# Results for crystals of 5 elements: formation energy, mean nearest-neighbour distance and band gap

We computed the formation energy, mean nearest-neighbour distance and band gap of 10 crystals of 5 elements at the PBE level in GPAW, and the table gathers the values.

```
crystal         structure  formation energy (eV/atom)  mean nearest-neighbour distance (Å)  band gap (eV)
Al3Ga3Bi2SbAs3         Cm                       -0.19                                2.564          0.000
Ba3ZrNbSnO9          Amm2                       -2.74                                2.240          0.000
NbWMo2Si4Ge4           P1                       -0.26                                2.657          0.000
Ge2BiSbTeSe4           Cm                       -0.21                                2.661          0.174
ZnBe2Cd4HgSe8          Cm                       -0.56                                2.442          0.694
NaLi2Ga3Se3S3        P31m                       -0.79                                2.594          0.901
ScAlGaInS6             R3                       -0.97                                2.469          1.597
RbK2Cr2AgO8         P-3m1                       -1.78                                1.956          2.303
Sr4ZrHfTi2O12      I4/mmm                       -3.18                                2.165          2.392
BaCaYSbO6           F-43m                       -2.58                                2.209          3.515
```

- Crystals with a higher formation energy mostly show a larger mean nearest-neighbour distance too, although not every pair need follow this.
- One departure concerns Al3Ga3Bi2SbAs3 and NbWMo2Si4Ge4. With -0.19 eV/atom, Al3Ga3Bi2SbAs3 has a higher formation energy than NbWMo2Si4Ge4 with -0.26 eV/atom, but its mean nearest-neighbour distance is smaller: 2.564 Å compared with 2.657 Å.
- The mean nearest-neighbour distance ranges from 1.956 Å for RbK2Cr2AgO8 to 2.661 Å for Ge2BiSbTeSe4.